Using GPAW 26.7.0, I obtained the volume per atom, band gap and elastic constant C44 of 6 crystals with the zinc-blende structure at the PBEsol+D3 level. These calculated values are listed in the table.

```
crystal	volume per atom (Å³)	band gap (eV)	C44 (GPa)
GaAs	22.64	0.5	54.32
ZnO	11.66	0.6	59.26
SnC	15.71	0.9	121.29
SiC	10.32	1.2	243.74
GeC	11.92	1.5	194.10
BeSe	16.65	2.4	67.92
```

In this set, the elastic constant C44 is highest for SiC and lowest for GaAs, at 243.74 GPa and 54.32 GPa respectively. Crystals with a larger volume per atom tend to have a lower elastic constant C44, although the trend is not strict. This does not hold for SnC and ZnO. Although SnC has the larger volume per atom (15.71 Å³ against 11.66 Å³), its elastic constant C44 (121.29 GPa) is higher than that of ZnO (59.26 GPa). Of the crystals in the table, 3 contain carbon. Their elastic constant C44 averages 186.38 GPa, against 60.50 GPa for all others.